Listed here are the bulk modulus and maximum zone-centre phonon frequency without LO shift of 16 crystals of two elements. All values were obtained from PBE calculations run in the unnamed code.

| crystal | bulk modulus (GPa) | max. phonon at Γ, no LO shift (cm⁻¹) |
|---|---|---|
| Si3C (P-4m2) | 122 | 612.8 |
| Nb2Se5 (C2/m) | 22 | 298.1 |
| Co2Si (antifluorite) | 186 | 413.7 |
| TaMo (Cmmm) | 225 | 213.7 |
| NiRu3 (P-6m2) | 274 | 266.9 |
| Si2B13 (R-3m) | 152 | 999.4 |
| Ge3Sn (P-4m2) | 51 | 243.3 |
| RuSi (CsCl type) | 255 | 220.0 |
| MgS2 (R-3m) | 58 | 495.2 |
| Al2S3 (R-3c) | 96 | 395.0 |
| HfC (rock salt) | 235 | 427.5 |
| HgF2 (fluorite) | 86 | 221.3 |
| Zn3Mo (Cu3Au type) | 138 | 239.3 |
| Ga6As (R-3m) | 43 | 270.3 |
| Al2O3 (R-3c) | 230 | 718.1 |
| Si5Sn (Amm2) | 75 | 485.2 |

The lowest maximum zone-centre phonon frequency without LO shift is obtained for TaMo (213.7 cm⁻¹) and the highest maximum zone-centre phonon frequency without LO shift for Si2B13 (999.4 cm⁻¹). When bulk modulus is compared with maximum zone-centre phonon frequency without LO shift, no clear pattern is found for these crystals. Averaged over the 5 crystals that contain silicon, the maximum zone-centre phonon frequency without LO shift comes to 546.2 cm⁻¹, while the other crystals give a mean of 344.4 cm⁻¹.